Density and volume per atom of crystals that contain tantalum

Here you will find calculated values of the density and volume per atom for 8 crystals that contain tantalum. The calculations were done with PBEsol in VASP 6.6.1.

```
crystal             density (g/cm³)  volume per atom (Å³)
Ta3Nb3Pb2 (Pmm2)              13.73                 18.69
HfTaNbN3 (P3m1)               12.72                 10.75
TaNbN2 (Pmma)                 12.00                 10.44
TaVCo2 (P4/mmm)               11.59                 12.53
TiTaCo2 (P4/mmm)              10.81                 13.32
TiTaN2 (P-3m1)                10.49                 10.16
Ta2PtO6 (P4_2/mnm)            10.13                 11.89
Ta2CrSi6 (C222)                7.94                 13.53
```

Of all crystals in the table, Ta3Nb3Pb2 has the largest volume per atom (18.69 Å³) and TiTaN2 the smallest (10.16 Å³). In this table, the density and the volume per atom show no clear relation to each other. To obtain the density, divide the mean atomic mass, in u, by the volume per atom, in Å³. The factor 1.6605 then turns the result into g/cm³.